Mean nearest-neighbour distance and surface energy of films with (11-20) faces

Here we give the mean nearest-neighbour distance and surface energy for 14 films with (11-20) faces. These are calculated values, obtained with SevenNet-l3i5 in SevenNet.

| crystal | crystal structure | film | mean nearest-neighbour distance (Å) | surface energy (J/m²) |
|---|---|---|---|---|
| VN(11-20) | WC type | 8.1 Å | 1.9966 | 3.036 |
| Nb2C(11-20) | CdI2 type | 7.8 Å | 2.1191 | 2.662 |
| TaN(11-20) | WC type | 7.3 Å | 2.1458 | 2.573 |
| NbWMo(11-20) | P3m1 | 4.5 Å | 2.5443 | 2.527 |
| LiIr(11-20) | WC type | 5.3 Å | 2.5784 | 2.131 |
| ZrHfN2(11-20) | P-6m2 | 9.5 Å | 2.1869 | 1.971 |
| AlGaCu2O4(11-20) | P-3m1 | 5.8 Å | 1.8437 | 0.923 |
| LiTaO3(11-20) | R3c | 5.2 Å | 1.8818 | 0.919 |
| Lu(11-20) | hcp | 5.3 Å | 3.3382 | 0.750 |
| SrAl2GaAs(11-20) | P3m1 | 8.5 Å | 2.6746 | 0.503 |
| NaBiTe2(11-20) | R-3m | 6.8 Å | 3.0992 | 0.417 |
| AlBAs2(11-20) | R3m | 13.0 Å | 2.1843 | 0.365 |
| B2PN(11-20) | R3m | 4.3 Å | 1.6101 | 0.321 |
| Zn2Cd2Te3Se(11-20) | R3m | 11.1 Å | 2.6494 | 0.203 |

Zn2Cd2Te3Se(11-20) and VN(11-20) mark the lower and upper limits of the surface energy, with 0.203 J/m² and 3.036 J/m² respectively. No clear relation between surface energy and mean nearest-neighbour distance shows up in this table. Averaged over the 3 crystals that contain aluminium, the surface energy is 0.597 J/m². For the remaining crystals the mean is 1.592 J/m².